# Computed band gap and elastic constant C11 of selected crystals with the cubic perovskite structure

The following table gives calculated band gap and elastic constant C11 for 13 crystals with the cubic perovskite structure. The calculations used LAK and were carried out with VASP 6.6.1.

```json
[
  {"crystal": "KHgCl3", "band gap (eV)": 0.2, "C11 (GPa)": 54.1},
  {"crystal": "LiSrH3", "band gap (eV)": 2.6, "C11 (GPa)": 112.0},
  {"crystal": "SrHfSe3", "band gap (eV)": 0.8, "C11 (GPa)": 124.9},
  {"crystal": "SrHfS3", "band gap (eV)": 1.3, "C11 (GPa)": 162.2},
  {"crystal": "SnPbO3", "band gap (eV)": 2.4, "C11 (GPa)": 291.9},
  {"crystal": "PbZrO3", "band gap (eV)": 2.9, "C11 (GPa)": 307.2},
  {"crystal": "ZrGeO3", "band gap (eV)": 1.7, "C11 (GPa)": 313.4},
  {"crystal": "MgSnO3", "band gap (eV)": 1.7, "C11 (GPa)": 321.2},
  {"crystal": "TiGeO3", "band gap (eV)": 2.4, "C11 (GPa)": 321.8},
  {"crystal": "CaSnO3", "band gap (eV)": 2.9, "C11 (GPa)": 322.1},
  {"crystal": "SrZrO3", "band gap (eV)": 4.0, "C11 (GPa)": 330.0},
  {"crystal": "SrTiO3", "band gap (eV)": 2.4, "C11 (GPa)": 333.7},
  {"crystal": "SrHfO3", "band gap (eV)": 4.5, "C11 (GPa)": 361.2}
]
```

A larger band gap goes, for most of the crystals, with a higher elastic constant C11. One case that departs from this is LiSrH3, whose band gap of 2.6 eV exceeds the 1.7 eV of ZrGeO3, while its elastic constant C11 of 112.0 GPa is lower than the 313.4 GPa of ZrGeO3.